We calculated the energy above the bulk and electron affinity of 17 sheets that contain sulfur with PBE+D3(BJ) in the unnamed plane-wave code. The table gives the values.

| crystal | form | energy above the bulk (J/m²) | electron affinity (eV) |
|---|---|---|---|
| Sn3Se2S4 | 2 layers | 0.34 | 5.2 |
| Zr3Hf2S10 | 2 layers | 0.43 | 5.3 |
| Sn2SeS3 | single layer | 0.34 | 5.2 |
| Sb4Se3S3 | single layer | 0.32 | 4.9 |
| ZrSnS4 | single layer | 0.35 | 6.3 |
| GaS | 4 layers | 0.30 | 4.0 |
| HfSeS | 5 layers | 0.45 | 5.1 |
| TiSn3SeS7 | 2 layers | 0.36 | 5.9 |
| ZrHfSn2S8 | single layer | 0.35 | 5.3 |
| WMoS4 | 2 layers | 0.56 | 4.1 |
| HfPt2S6 | single layer | 0.46 | 4.8 |
| AsPS3 | single layer | 0.33 | 3.7 |
| InS | 4 layers | 0.30 | 4.9 |
| Hf3SeS5 | single layer | 0.39 | 5.1 |
| HgSO4 | 2 layers | 0.60 | 5.3 |
| PtS2 | 2 layers | 0.62 | 4.7 |
| Bi4Te3S3 | 2 layers | 0.38 | 4.8 |

In this table, the energy above the bulk and the electron affinity showed no clear relation.